Table of formation energy and volume per atom for crystals of space group P-4m2 that contain silicon

For 7 crystals of space group P-4m2 that contain silicon, we calculated the formation energy and volume per atom with PBEsol in VASP 6.6.1, and the results are listed in the table.

```
crystal,formation energy (eV/atom),volume per atom (Å³)
Li4Ti2SiGeO10,-2.615,10.40
Li4Ti2SiSnO10,-2.532,10.96
Li4Ti2SiPbO10,-2.389,11.20
Hf2CoPt3Si4,-0.798,14.96
Hf2CuAuSi4,-0.513,15.55
Ce2FeRuSi2,-0.663,18.35
La2MnFeSi2,-0.563,19.44
```

On the whole, formation energy and volume per atom move in the same direction here. Crystals with a higher formation energy mostly show a larger volume per atom. Hf2CuAuSi4 and Ce2FeRuSi2 run against this: Hf2CuAuSi4 has the higher formation energy (−0.513 eV/atom against −0.663 eV/atom), yet its volume per atom is smaller (15.55 Å³ against 18.35 Å³).

Calculations of this kind do not show whether all of these crystals can be made. Some of them exist only on paper.